# Crystals of space group P4/mmm that contain sulfur compared by volume per atom, elastic constant C13 and elastic constant C11

The following table gathers the volume per atom, elastic constant C13 and elastic constant C11 of 9 crystals of space group P4/mmm that contain sulfur. All values come from calculations with PBE, carried out in VASP. As a rule, PBE overestimates volumes slightly, so the resulting densities come out slightly too low.

\begin{tabular}{lrrr}
\hline
crystal & volume per atom (Å³) & C13 (GPa) & C11 (GPa) \\
\hline
TiPbSO2 & 15.7 & 38 & 266.8 \\
CaSnSO2 & 17.1 & 37 & 250.5 \\
CdHgS2 & 21.3 & 55 & 104.8 \\
Ca2ZnCdS4 & 21.3 & 35 & 120.8 \\
MgSnS2 & 21.8 & 23 & 103.7 \\
LiInS & 22.3 & 1 & 62.6 \\
Mg2TeS & 22.5 & 31 & 107.9 \\
CaPbS2 & 25.4 & 20 & 97.6 \\
Sn2TeS & 29.3 & 8 & 81.0 \\
\hline
\end{tabular}

The volume per atom ranges from 15.7 Å³ for TiPbSO2 up to 29.3 Å³ for Sn2TeS. In most cases, a crystal with a larger volume per atom has a lower elastic constant C11, though this should be read as a tendency rather than a strict rule. The tendency does not hold for Mg2TeS and MgSnS2. With a larger volume per atom (22.5 Å³ against 21.8 Å³), Mg2TeS still has a higher elastic constant C11 (107.9 GPa against 103.7 GPa).